## Calculated density of states near the Fermi level and net spin moment per atom for films that contain cobalt

This table covers density of states near the Fermi level and net spin moment per atom for 9 films that contain cobalt. The numbers come from calculations. They were run in SIESTA 5.4.2 with AM05. The crystal structures were relaxed beforehand with PBE.

| crystal | crystal structure | film | DOS within 0.2 eV of the Fermi level (states/eV per atom) | net moment per atom (μB) |
|---|---|---|---|---|
| Co3W(0001) | P6_3/mmc | 6.1 Å | 1.1 | 0.4 |
| CoPd3(111) | Cu3Au type | 4.5 Å | 1.6 | 0.8 |
| Fe4Co(001) | I4/mmm | 21.4 Å | 0.9 | 2.4 |
| Fe3Co2Sb10(001) | – | 8 Å, Co at the surface | 1.0 | 0.3 |
| Al6Co2Cu4Pt3(001) | – | 13 Å, Co at the surface | 0.7 | 0.1 |
| Fe2CoNi(110) | P4/mmm | 4.1 Å | 0.8 | 2.1 |
| FeCoPd(100) | I4mm | 4.2 Å | 1.0 | 1.7 |
| CoRh(11-20) | R-3m | 7.9 Å | 1.6 | 1.2 |
| Fe2CoNi2(001) | – | 13 Å, Co at the surface | 1.0 | 1.7 |

In this set, the net spin moment per atom does not follow the density of states near the Fermi level in any clear way.